## Volume per atom and formation energy for a set of crystals that contain boron

Listed below are 11 crystals that contain boron together with their volume per atom and formation energy, as calculated in SevenNet at the SevenNet-l3i5 level.

| crystal | structure | volume per atom (Å³) | formation energy (eV/atom) |
|---|---|---|---|
| B7PN6 | I-4m2 | 6.53 | -1.0077 |
| LuNi2B2C | I4/mmm | 10.56 | -0.5509 |
| CrWB2 | Amm2 | 9.53 | -0.4738 |
| Fe5SiB2 | I4/mcm | 9.79 | -0.4296 |
| FeB | Pnma | 8.00 | -0.4251 |
| Co2B | I4/mcm | 8.71 | -0.2810 |
| Fe3OsB8 | Amm2 | 8.07 | -0.2296 |
| AlGa2BAs2N2 | Pc | 14.98 | -0.2080 |
| In3BN4 | P3m1 | 13.61 | 0.2155 |
| AlGaB2P4 | Pmm2 | 16.49 | 0.2249 |
| BP | rock salt | 10.66 | 0.7673 |

The highest formation energy in the table belongs to BP, at 0.7673 eV/atom, and the lowest to B7PN6, at -1.0077 eV/atom. As a general trend, a crystal with a higher formation energy tends to have a larger volume per atom too. Compare Fe3OsB8 with LuNi2B2C. The formation energy is -0.2296 eV/atom for Fe3OsB8 and -0.5509 eV/atom for LuNi2B2C, so Fe3OsB8 has the higher formation energy, but its volume per atom is smaller: 8.07 Å³ against 10.56 Å³.